Results for crystals of space group Pmmm: mean nearest-neighbour distance and band gap

The values in the table come from r2SCAN+rVV10 calculations in the unnamed plane-wave code and give the mean nearest-neighbour distance and band gap of 7 crystals of space group Pmmm.

```
crystal,mean nearest-neighbour distance (Å),band gap (eV)
CuAgAuSn,2.871,0.0
Ni5Cu4Pd3Sn4,2.652,0.0
Ti3NbMn4,2.559,0.0
Sc3InN4,2.245,1.1
Sc3GaN4,2.192,0.9
Sc3AlN4,2.160,0.7
Ge3SnO8,1.897,2.0
```

The series Sc3AlN4 0.7 eV, Sc3GaN4 0.9 eV, Sc3InN4 1.1 eV differs only in one element, taken from successive rows of one group, and the band gap rises throughout. Where the mean nearest-neighbour distance is larger, the band gap is mostly smaller. The tendency does not hold for Sc3InN4 and Sc3AlN4. With 2.245 Å against 2.160 Å, Sc3InN4 has the larger mean nearest-neighbour distance, yet its band gap is larger: 1.1 eV against 0.7 eV.